Iodine-doped crystals, change in volume per atom, distance to the site's neighbours and substitution energy

The table gives change in volume per atom, distance to the site's neighbours and substitution energy for 11 iodine-doped crystals, calculated with PET-OMat-S in UPET 0.3.1.

```
crystal   crystal structure                                                               defect  change in volume (%)  mean distance to neighbours (Å)  substitution energy (eV)
Hg3Te2Se              I-4m2                                            I-doped, cell of 30 atoms                   2.8                             3.23                    −0.376
Cd2TeSe                 R3m  I-doped, −1.2% biaxial strain in the (0001) plane, cell of 28 atoms                   1.0                             3.06                     0.034
SrTe              rock salt                                            I-doped, cell of 32 atoms                   0.2                             3.48                     0.462
Pt3Te4                 R-3m                                            I-doped, cell of 28 atoms                   0.7                             2.82                     0.532
MgTe               wurtzite                                            I-doped, cell of 36 atoms                   1.1                             3.05                     0.639
Nb4VSe8            P6_3/mmc                                            I-doped, cell of 26 atoms                   1.3                             2.77                     0.713
PdSe2                  Pa-3                                            I-doped, cell of 24 atoms                   1.8                             2.83                     0.808
HfCu2Se3               C2/m                                            I-doped, cell of 24 atoms                   3.7                             2.97                     1.266
GaCuSeS                  Cc  I-doped, +0.75% biaxial strain in the (001) plane, cell of 32 atoms                   2.6                             2.76                     1.422
Co9S8                 Fm-3m                                            I-doped, cell of 34 atoms                   3.5                             2.38                     2.119
YSe                  I4/mmm   I-doped, −2.4% biaxial strain in the (001) plane, cell of 32 atoms                   0.7                             3.00                     2.983
```

Crystals with a larger distance to the site's neighbours mostly have a lower substitution energy. An exception is I-doped YSe. Its distance to the site's neighbours, 3.00 Å, is larger than that of I-doped Nb4VSe8, 2.77 Å, but its substitution energy, 2.983 eV, is higher than the 0.713 eV of I-doped Nb4VSe8. The tendency likewise fails for I-doped HfCu2Se3 against I-doped Pt3Te4: a larger distance to the site's neighbours (2.97 Å against 2.82 Å) goes with a higher substitution energy (1.266 eV against 0.532 eV). For I-doped HfCu2Se3 and I-doped YSe the distances to the site's neighbours are nearly equal, 2.97 Å and 3.00 Å, while the substitution energies differ clearly, 1.266 eV and 2.983 eV. Mean substitution energy: 0.258 eV for the 5 crystals that contain tellurium, 1.552 eV for the others. Defect energies are for neutral defects, with atoms exchanged with the pure elements.